## Calculated electron–phonon coupling constant, density, phonon-limited resistivity at 300 K and lattice parameter a of crystals of space group P-62m

In this section I turn to 9 crystals of space group P-62m. Their electron–phonon coupling constant, density, phonon-limited resistivity at 300 K and lattice parameter a, as listed below, come from calculations with PBEsol that I carried out in the unnamed code.

```
crystal,electron–phonon coupling λ,density (g/cm³),resistivity from phonons at 300 K (μΩ cm),a (Å)
Mo2Si,0.58,8.5,79,6.884
Zr2Si,0.32,6.0,49,7.318
Pd6SiGe2,0.29,10.4,17,6.587
InCu5,0.23,9.3,4,4.580
Ni6SiGe2,0.23,8.6,17,6.396
InAg5,0.21,10.4,5,5.025
InPd5,0.21,11.7,10,4.807
Ti2Si,0.17,4.5,28,6.826
Ti6SiGe2,0.17,5.4,29,6.852
```

The density ranges from 4.5 g/cm³ for Ti2Si to 11.7 g/cm³ for InPd5. By and large, density and lattice parameter a run against each other in this table.

Consider Mo2Si and Ti2Si. The density is 8.5 g/cm³ for Mo2Si and 4.5 g/cm³ for Ti2Si, so Mo2Si has the higher density. Its lattice parameter a, however, is larger: 6.884 Å, as against 6.826 Å. Averaged over the 3 crystals that contain indium, the density is 10.5 g/cm³. For the remaining crystals the mean is 7.2 g/cm³.